# Point defects in crystals that contain barium: calculated defect formation energy, maximum shift of a host atom and outward shift of the neighbours

Using VASP with PBEsol, we computed the defect formation energy, maximum shift of a host atom and outward shift of the neighbours of 9 point defects in crystals that contain barium, and the table reports the results.

```
crystal     crystal structure                                      defect  defect formation energy (eV)  max. shift of a host atom (Å)  mean outward shift of neighbours (Å)
BaCl2                    Pnma                Ba vacancy, cell of 23 atoms                          0.93                          2.137                                   0.0
Ba3Si4               P4_2/mnm  Si vacancy (3-fold site), cell of 27 atoms                          0.09                          0.628                                   0.0
BaRuO3               P6_3/mmc                Ru vacancy, cell of 39 atoms                          1.87                          0.383                                   0.1
BaBrF                  P4/nmm                Ba vacancy, cell of 23 atoms                         10.11                          0.256                                   0.3
Ba2SrTi3O9               Amm2   O vacancy (site 1 of 6), cell of 29 atoms                          5.28                          0.245                                   0.2
Ba4Nb2O9               P6_3/m  Ba vacancy (site 1 of 3), cell of 29 atoms                          9.02                          0.242                                   0.1
Ba2CuHgO4              P4/mmm         Cu-on-Hg antisite, cell of 32 atoms                          0.22                          0.202                                  -0.2
Ba3ZrTi2O9              P-3m1  Ba vacancy (site 2 of 2), cell of 29 atoms                          8.77                          0.157                                   0.0
Ba2ZrTaO6               Fm-3m                Ba vacancy, cell of 39 atoms                          1.98                          0.075                                   0.1
```

In general, the outward shift of the neighbours is larger where the defect formation energy is higher, with some exceptions. The Ba vacancy in Ba3ZrTi2O9 runs against this trend. Its defect formation energy is higher than that of the Ru vacancy in BaRuO3 (8.77 eV against 1.87 eV), yet its outward shift of the neighbours is smaller (0.0 Å against 0.1 Å). One more departure from the trend concerns the Ba vacancy in Ba4Nb2O9 and the O vacancy in Ba2SrTi3O9, where the crystal with the higher defect formation energy, the Ba vacancy in Ba4Nb2O9 at 9.02 eV against 5.28 eV, does not have the expected outward shift of the neighbours: its value of 0.1 Å is smaller than the 0.2 Å found for the O vacancy in Ba2SrTi3O9. The values of the defect formation energy span a range between the Si vacancy in Ba3Si4, at 0.09 eV, and the Ba vacancy in BaBrF, at 10.11 eV.

Each defect is neutral, and its energy is defined for atoms exchanged with the pure elements.